### Films that contain platinum: density of states near the Fermi level and work function

The table lists density of states near the Fermi level and work function for 7 films that contain platinum. All values were calculated with r2SCAN in the unnamed code. Structures were relaxed beforehand with PBEsol, not with the method used here.

\begin{tabular}{lrrrr}
\hline
crystal & crystal structure & film & DOS within 0.2 eV of the Fermi level (states/eV per atom) & work function (eV) \\
\hline
PdPtSiGe(001) & P2\_1/m & 18.2 Å & 0.264 & 4.6 \\
PtTeSe(11-20) & P3m1 & 9.8 Å & 0.270 & 4.8 \\
Co3Pd2PtO6(100) & C2/m & 9.8 Å & 0.386 & 4.9 \\
NiPtSiGe(100) & Pmn2\_1 & 7.0 Å & 0.448 & 4.9 \\
PdPtW(100) & Imm2 & 5.5 Å & 0.471 & 4.9 \\
VNiPt(110) & Pmmm & 6.4 Å & 0.716 & 5.1 \\
Pt4Os(10-11) & R-3m & 9.5 Å & 1.190 & 5.5 \\
\hline
\end{tabular}

The work function ranges from 4.6 eV for PdPtSiGe(001) to 5.5 eV for Pt4Os(10-11). A larger work function mostly goes with a higher density of states near the Fermi level here. Averaged over the 3 crystals that contain palladium, the work function is 4.8 eV. Over the remaining crystals it is 5.1 eV.